Crystals that contain tungsten: mean nearest-neighbour distance, shear modulus, Poisson's ratio and Debye temperature

The values in the following table are the mean nearest-neighbour distance, shear modulus, Poisson's ratio and Debye temperature of 10 crystals that contain tungsten. I obtained them from PET-MAD-S 1.6 calculations carried out in UPET.

```
crystal    structure  mean nearest-neighbour distance (Å)  shear modulus (GPa)  Poisson's ratio  elastic Debye temperature (K)
WMo3Si8         Immm                                 2.58               179.18           0.1453                            686
LaWB4           Cmmm                                 2.06               158.46           0.1635                            615
ReWMoO9         P3m1                                 1.87               114.57           0.2796                            596
Ti6V3WSi6       P312                                 2.52               105.14           0.2246                            582
AlCuW2O8        C2/c                                 1.86                63.12           0.3296                            435
NbWPC           Pmma                                 2.24                80.19           0.3378                            400
Hf3WSi2           C2                                 2.62                99.34           0.2355                            361
WN          wurtzite                                 1.97                81.75           0.3572                            358
Pt2WMo            Pm                                 2.75               115.63           0.3146                            338
NbW        CsCl type                                 2.81                57.45           0.3420                            268
```

On the whole, the Poisson's ratio is lower where the shear modulus is higher. Compare WN and AlCuW2O8. Although the shear modulus of WN (81.75 GPa) is higher than that of AlCuW2O8 (63.12 GPa), the Poisson's ratio of WN (0.3572) is higher than that of AlCuW2O8 (0.3296). I find the highest shear modulus for WMo3Si8 and the lowest for NbW, at 179.18 GPa and 57.45 GPa respectively. Among the crystals that contain molybdenum, 3 in all, the shear modulus averages 136.46 GPa. The remaining crystals average 92.21 GPa.